For 8 crystals of space group I4/mmm that contain boron, the lattice parameter a and density below were calculated with r2SCAN in GPAW.

```
crystal   a (Å)  density (g/cm³)
LaB2       4.07            4.590
YNi2B2C    3.52            6.181
LaNi2B2C   3.78            6.888
LaCo2B2    3.59            6.988
LaRh2B2C   3.89            8.031
BaIr2B2    3.93           10.146
BaPt2B2    3.82           10.228
LaPt2B2C   3.89           11.504
```

Sorting by density does not sort the crystals by lattice parameter a in any clear way. At 4.07 Å, the lattice parameter a of LaB2 is the largest. At 3.52 Å, that of YNi2B2C is the smallest.